**Computed volume per atom and minimum optical phonon frequency of crystals that contain oxygen**

Listed below are 10 crystals that contain oxygen. For each, the volume per atom and minimum optical phonon frequency were calculated with r2SCAN+D3(BJ), using VASP.

```
crystal	volume per atom (Å³)	min. optical phonon at Γ (cm⁻¹)
TeO2 (Aea2)	14.1	-39.74
AgCNO (Cmcm)	14.5	21.42
AgNO2 (Imm2)	12.9	29.89
H10C15O2 (P-1)	9.1	38.41
Cs2O (R-3m)	32.9	54.34
P2O3 (Fd-3m)	16.4	95.66
SnO (P4/nmm)	17.2	116.82
GeO2 (rutile)	9.4	160.58
GeO2 (CdI2 type)	10.8	435.40
WO2 (R3m)	11.4	498.48
```

The minimum optical phonon frequency varies without a clear pattern when the crystals are compared by volume per atom. Among these crystals, the minimum optical phonon frequency is highest for WO2 (498.48 cm⁻¹). It is lowest for TeO2 (-39.74 cm⁻¹). The phonon frequencies below follow the usual convention for imaginary modes. A negative value marks an imaginary frequency. It means the structure, in this form, is not stable.